Computed work function and surface energy of films with (001) faces

Below are the work function and surface energy of 12 films with (001) faces. All values were calculated at the PBEsol level with the unnamed code.

<table>
<tr><th>crystal</th><th>crystal structure</th><th>film</th><th>work function (eV)</th><th>surface energy (J/m²)</th></tr>
<tr><td>AuSn2Sb2(001)</td><td>C2/c</td><td>13.0 Å</td><td>4.17</td><td>0.5</td></tr>
<tr><td>SnBi(001)</td><td>Cmce</td><td>9.7 Å</td><td>4.07</td><td>0.5</td></tr>
<tr><td>YSe(001)</td><td>rock salt</td><td>17.1 Å</td><td>2.71</td><td>0.5</td></tr>
<tr><td>Tl2HgSiTe4(001)</td><td>I-42m</td><td>14.0 Å</td><td>5.13</td><td>0.5</td></tr>
<tr><td>Cu3Sn(001)</td><td>Pmmn</td><td>14.3 Å</td><td>4.53</td><td>1.0</td></tr>
<tr><td>NiP2(001)</td><td>Pa-3</td><td>10.8 Å</td><td>4.84</td><td>1.2</td></tr>
<tr><td>PdGe(001)</td><td>Pnma</td><td>6.2 Å</td><td>4.40</td><td>1.4</td></tr>
<tr><td>AlAu2(001)</td><td>I4/mmm</td><td>8.7 Å</td><td>4.81</td><td>1.5</td></tr>
<tr><td>WO2(001)</td><td>rutile</td><td>5.3 Å</td><td>3.77</td><td>1.5</td></tr>
<tr><td>TiSi2(001)</td><td>Fddd</td><td>17.0 Å</td><td>3.72</td><td>2.1</td></tr>
<tr><td>NiSi(001)</td><td>Pnma</td><td>8.3 Å</td><td>4.47</td><td>2.1</td></tr>
<tr><td>WMo2(001)</td><td>Cmcm</td><td>6.7 Å</td><td>4.85</td><td>3.4</td></tr>
</table>

I see no clear relation between the surface energy and the work function in this table. The largest work function in the table belongs to Tl2HgSiTe4(001) (5.13 eV), and the smallest to YSe(001) (2.71 eV).